The table lists the distance to the site's neighbours and change in volume per atom of 15 bismuth-doped crystals that contain tin, which we calculate with LDA in VASP.

| crystal | crystal structure | defect | mean distance to neighbours (Å) | change in volume (%) |
|---|---|---|---|---|
| Hf2SiSnO8 | I-4m2 | Bi-doped, cell of 48 atoms | 2.046 | 1.31 |
| SiGeSn2O8 | C2/m | Bi-doped, cell of 36 atoms | 2.153 | 2.38 |
| GeSn3O8 | Immm | Bi-doped, cell of 24 atoms | 2.153 | 3.29 |
| GeSnO4 | Cmmm | Bi-doped, cell of 24 atoms | 2.164 | 6.49 |
| SnO2 | I4_1/amd | Bi-doped, cell of 30 atoms | 2.167 | 2.73 |
| Si2Ge2SnC | Imm2 | Bi-doped, cell of 30 atoms | 2.477 | 1.44 |
| Si2GeSn | P-4m2 | Bi-doped, +2.4% biaxial strain in the (001) plane, cell of 32 atoms | 2.704 | 1.09 |
| SiSn | P3m1 | Bi-doped, cell of 24 atoms | 2.750 | 1.43 |
| Ge6SnPb | P3m1 | Bi-doped, cell of 32 atoms | 2.790 | 2.50 |
| AgAu2Sn | P-6m2 | Bi-doped, cell of 32 atoms | 2.868 | 0.64 |
| AuSn | NiAs type | Bi-doped, cell of 32 atoms | 2.923 | 0.96 |
| Sn2TeSe | R-3m | Bi-doped, cell of 28 atoms | 3.057 | 0.34 |
| Sn3PbTe4 | Cmmm | Bi-doped, cell of 32 atoms | 3.128 | 0.46 |
| GeSn4Te4Se | Cm | Bi-doped, cell of 30 atoms | 3.140 | 0.16 |
| Zr4CdSnC2 | P-6m2 | Bi-doped, cell of 32 atoms | 3.197 | 0.39 |

In most cases, the crystal with the larger distance to the site's neighbours has the smaller change in volume per atom. The tendency does not hold for Bi-doped SnO2 and Bi-doped Hf2SiSnO8. With a distance to the site's neighbours of 2.167 Å, Bi-doped SnO2 exceeds Bi-doped Hf2SiSnO8 (2.046 Å) in this respect, but its change in volume per atom of 2.73 % is larger than that of Bi-doped Hf2SiSnO8, which is 1.31 %.

Close agreement in distance to the site's neighbours, 2.164 Å for Bi-doped GeSnO4 and 2.167 Å for Bi-doped SnO2, comes with a clear difference in change in volume per atom, 6.49 % and 2.73 %. The 5 crystals that contain oxygen have a mean change in volume per atom of 3.24 %, and the others one of 0.94 %. Bi-doped GeSnO4 has the largest change in volume per atom in the table (6.49 %), and Bi-doped GeSn4Te4Se has the smallest change in volume per atom (0.16 %).